## Calculated band gaps of crystals that contain sulfur

Collected here are the band gaps of 10 crystals that contain sulfur, as obtained from LDA (VWN) calculations in FLEUR. The crystal structures had been relaxed beforehand with PBEsol. The mean atomic mass follows from the chemical formula alone and is not a result of the calculations.

| crystal | structure | mean atomic mass (u) | band gap (eV) |
|---|---|---|---|
| Pb4Te3S | Pm-3m | 155.46 | 0.0 |
| ZrS2 | fluorite | 51.78 | 0.0 |
| ZnS | wurtzite | 48.72 | 2.1 |
| MgS | rock salt | 28.18 | 2.6 |
| Al2CS | P3m1 | 24.51 | 1.6 |
| ZnGaPS | R3m | 49.53 | 1.7 |
| Na2S | antifluorite | 26.01 | 2.3 |
| MgCd2S3 | P3m1 | 57.55 | 1.4 |
| Cd3SeS2 | Cm | 80.05 | 0.7 |
| Mg3HgSe2S2 | Cmm2 | 61.95 | 1.4 |

Where the band gap is larger, the mean atomic mass is mostly lower. ZnS and Al2CS run against this tendency: the band gap of ZnS is larger (2.1 eV against 1.6 eV), yet its mean atomic mass is higher (48.72 u against 24.51 u).